For 9 crystals of space group I-4, the volume per atom, density and median optical transition energy given below were obtained from PBEsol calculations carried out in GPAW 26.7.0.

| crystal | volume per atom (Å³) | density (g/cm³) | median optical transition energy (eV) |
|---|---|---|---|
| SiGeO4 | 15.37 | 3.0 | 10.886 |
| Sc2CuAgS4 | 21.69 | 3.7 | 3.955 |
| GeCO4 | 11.01 | 3.7 | 10.415 |
| GeSnO4 | 18.68 | 3.8 | 8.261 |
| Mg2SiSnAs4 | 25.41 | 4.0 | 3.543 |
| ZnCu2GeS4 | 18.31 | 4.5 | 3.968 |
| MgCuAgSiSe4 | 23.07 | 4.9 | 4.332 |
| AlGaCu2Se4 | 21.56 | 5.2 | 3.974 |
| ZrZnCuAgSe4 | 23.90 | 5.6 | 3.474 |

SiGeO4 and ZrZnCuAgSe4 mark the two ends of the median optical transition energy range, at 10.886 eV and 3.474 eV respectively. A larger volume per atom is, for most entries, accompanied by a lower median optical transition energy. This does not apply to every pair. MgCuAgSiSe4 has a larger volume per atom than ZnCu2GeS4 (23.07 Å³ and 18.31 Å³) and nevertheless a higher median optical transition energy (4.332 eV and 3.968 eV).

Calculations of this kind do not show whether all of these crystals can be made, and some of them exist only on paper.